## Computed entropy at 298 K and formation energy across crystals that contain ruthenium

Below are 10 crystals that contain ruthenium with their entropy at 298 K and formation energy. All values were calculated in VASP at the PBEsol level.

<table>
<tr><th>crystal</th><th>entropy at 298 K (J/(K·mol of atoms))</th><th>formation energy (eV/atom)</th></tr>
<tr><td>TaNb3Ru4Sb4 (P-43m)</td><td>30.79</td><td>−0.40</td></tr>
<tr><td>AlRu (CsCl type)</td><td>25.41</td><td>−0.63</td></tr>
<tr><td>In2Ru (Fddd)</td><td>37.82</td><td>0.03</td></tr>
<tr><td>RuOs3Si4 (Im-3m)</td><td>25.23</td><td>−0.49</td></tr>
<tr><td>Al2Ru (Fddd)</td><td>21.80</td><td>−0.69</td></tr>
<tr><td>CuRu (WC type)</td><td>33.75</td><td>0.34</td></tr>
<tr><td>Al2CuRu (P4/mmm)</td><td>26.24</td><td>−0.51</td></tr>
<tr><td>Ti3Ru2Os (P-3m1)</td><td>26.55</td><td>−0.75</td></tr>
<tr><td>Ru2P (antifluorite)</td><td>29.12</td><td>−0.33</td></tr>
<tr><td>AlCu2Ru (F-43m)</td><td>29.94</td><td>−0.14</td></tr>
</table>

- The highest entropy at 298 K in the table is that of In2Ru (37.82 J/(K·mol of atoms)), the lowest that of Al2Ru (21.80 J/(K·mol of atoms)).
- On the whole, crystals with a higher entropy at 298 K also have a higher formation energy, though not without exception.
- The trend fails for Ti3Ru2Os and RuOs3Si4. Although the entropy at 298 K of Ti3Ru2Os is higher (26.55 J/(K·mol of atoms), against 25.23 J/(K·mol of atoms)), its formation energy is lower, at −0.75 eV/atom against −0.49 eV/atom.
- Averaged over the 4 crystals that contain aluminium, the entropy at 298 K is 25.85 J/(K·mol of atoms). The remaining crystals average 30.54 J/(K·mol of atoms).